# Crystals that contain lutetium, calculated mean nearest-neighbour distance and density

Using SevenNet with SevenNet-l3i5+D3(BJ), we computed the mean nearest-neighbour distance and density of 19 crystals that contain lutetium. The table gives the values. Unlike the other columns, the mean atomic mass followed directly from the formula.

```
crystal	structure	mean nearest-neighbour distance (Å)	mean atomic mass (u)	density (g/cm³)
La2Lu2N3F3	Pm	2.29	72.7	7.773
LaLuMgO4	Aem2	2.07	57.5	7.460
LuAlGa2S6	R3	2.41	53.4	4.657
LuAgPF	R3m	2.41	83.2	8.589
LuYO3	R-3c	2.18	62.4	7.497
LaLuO3	R-3c	2.21	72.4	8.265
La2LuScO6	Pm	2.19	59.4	6.837
LuScO3	P3m1	2.15	53.6	7.585
LuAlO3	P3m1	1.94	50.0	7.160
LaLuAl2O6	R32	1.98	46.4	7.391
LuScNi2Sb2	R3m	2.63	96.8	8.411
LuScBr2O2	P4mm	2.43	68.6	6.085
LaLuO3	P3m1	2.28	72.4	8.354
Lu3YO6	Pm	2.21	71.0	9.253
Li2LuBiS4	C2/m	2.64	65.8	5.571
LuAl3O6	R-3	1.91	35.2	6.022
LuScO3	R3m	2.09	53.6	6.812
LuY2ScO6	I-42m	2.20	49.4	5.819
LuScF6	P-3m1	2.15	41.7	5.361
```

In most cases, the crystals with the higher mean atomic mass also showed the higher density. Comparing Li2LuBiS4 with LaLuAl2O6 gave an exception. Li2LuBiS4 had a higher mean atomic mass, 65.8 u against 46.4 u, and still a density that was lower, 5.571 g/cm³ against 7.391 g/cm³. More room per atom (19.60 Å³ for Li2LuBiS4, 10.42 Å³ for LaLuAl2O6) explained why Li2LuBiS4 was less dense than LaLuAl2O6 even with heavier atoms. Likewise, LuScBr2O2 had a higher mean atomic mass than LuScO3 (P3m1), 68.6 u as opposed to 53.6 u, while the density of LuScBr2O2 was lower than that of LuScO3 (P3m1), 6.085 g/cm³ as opposed to 7.585 g/cm³. Although the atoms of LuScBr2O2 were heavier, it was the less dense of the two, because they took up more room: 18.72 Å³ per atom against 11.73 Å³ for LuScO3 (P3m1). The density ranged from 4.657 g/cm³ for LuAlGa2S6 to 9.253 g/cm³ for Lu3YO6. LuAlGa2S6 and LuScO3 (P3m1) had nearly the same mean atomic mass (53.4 u and 53.6 u) but clearly different densities (4.657 g/cm³ and 7.585 g/cm³).